### Films with (101) faces and their calculated mean nearest-neighbour distance and surface energy

We calculated the mean nearest-neighbour distance and surface energy of 9 films with (101) faces with r2SCAN as implemented in VASP, and the table that follows reports the values obtained.

```
crystal,crystal structure,film,mean nearest-neighbour distance (Å),surface energy (J/m²)
Na4SeS(101),P4/mmm,3.8 Å,2.81,0.29
TiAl(101),P4/mmm,6.9 Å,2.77,1.86
Zr2Fe(101),I4/mcm,6.3 Å,2.51,1.94
Al2Cu(101),I4/mcm,5.6 Å,2.46,1.22
NiMo2(101),I4/mcm,3.7 Å,2.37,2.72
Ni2B(101),I4/mcm,4.8 Å,2.03,2.45
CaWO4(101),I4_1/a,9.5 Å,1.89,0.70
CuO(101),P4_2/mmc,7.6 Å,1.86,0.83
GeO2(101),rutile,4.8 Å,1.74,1.23
```

The calculated surface energy reaches its largest value for NiMo2(101), namely 2.72 J/m², and its smallest for Na4SeS(101), namely 0.29 J/m². Comparing the mean nearest-neighbour distance with the surface energy, we find no consistent pattern in these data. The comparison of Na4SeS(101) with TiAl(101) shows that a similar mean nearest-neighbour distance (2.81 Å and 2.77 Å) can go along with a distinctly different surface energy (0.29 J/m² and 1.86 J/m²). Splitting the table into the 3 crystals that contain oxygen and the rest, we obtain mean surface energy values of 0.92 J/m² and 1.75 J/m², respectively.